Listed here are the density of states near the Fermi level, maximum shift of a host atom and outward shift of the neighbours of 6 point defects in crystals that contain nitrogen. All values were obtained from r2SCAN calculations run in VASP.

| crystal | crystal structure | defect | DOS within 0.4 eV of the Fermi level (states/eV per atom) | max. shift of a host atom (Å) | mean outward shift of neighbours (Å) |
|---|---|---|---|---|---|
| ZrHfTiN3 | P3m1 | Zr-on-Hf antisite, cell of 24 atoms | 0.3 | 0.0 | 0.038 |
| Zr2Hf3N5 | R-3m | N vacancy (site 3 of 3), cell of 29 atoms | 0.3 | 0.0 | 0.035 |
| WMoN | I-4m2 | Mo-on-W antisite, cell of 30 atoms | 0.6 | 0.1 | 0.014 |
| TaWN2 | Pmm2 | W vacancy, cell of 31 atoms | 0.2 | 0.1 | 0.067 |
| TaMoN2 | P6_3/mmc | N vacancy, cell of 31 atoms | 0.3 | 0.1 | 0.041 |
| Nb3MoCN2 | I4mm | N-on-C antisite, cell of 35 atoms | 0.4 | 0.2 | 0.032 |

In terms of outward shift of the neighbours, the W vacancy in TaWN2 comes out on top with 0.067 Å, and the Mo-on-W antisite in WMoN at the bottom with 0.014 Å. Where a crystal has a higher density of states near the Fermi level than another, its outward shift of the neighbours is in most cases smaller. When only the 3 crystals that contain molybdenum are considered, the mean outward shift of the neighbours is 0.029 Å. The rest average 0.047 Å.